We calculated the minimum optical phonon frequency, volume per atom and maximum zone-centre phonon frequency without LO shift of 6 crystals of space group R-3m with CHGNet 0.3.0+D3(BJ) in the chgnet package. The table gives the values. The mean atomic mass in the table was not a result of the calculations but followed from the formula of each crystal.

```
crystal  min. optical phonon at Γ (cm⁻¹)  volume per atom (Å³)  max. phonon at Γ, no LO shift (cm⁻¹)  mean atomic mass (u)
Sb2Te3                             14.50                  31.6                                   124                125.26
CoAgO2                             57.06                  11.1                                   530                 49.70
NiBr2                              58.51                  21.9                                   156                 72.83
Sr2NCl                             72.76                  22.5                                   303                 56.17
KYS2                               87.02                  25.2                                   242                 48.03
LiAlO2                            282.52                   8.0                                   645                 16.48
```

- The largest volume per atom in the table was found for Sb2Te3 (31.6 Å³), the smallest volume per atom for LiAlO2 (8.0 Å³).
- A higher maximum zone-centre phonon frequency without LO shift tended to go with a smaller volume per atom in this set.
- Against this tendency, Sr2NCl had a higher maximum zone-centre phonon frequency without LO shift than NiBr2 (303 cm⁻¹ against 156 cm⁻¹) but a volume per atom that was larger (22.5 Å³ against 21.9 Å³).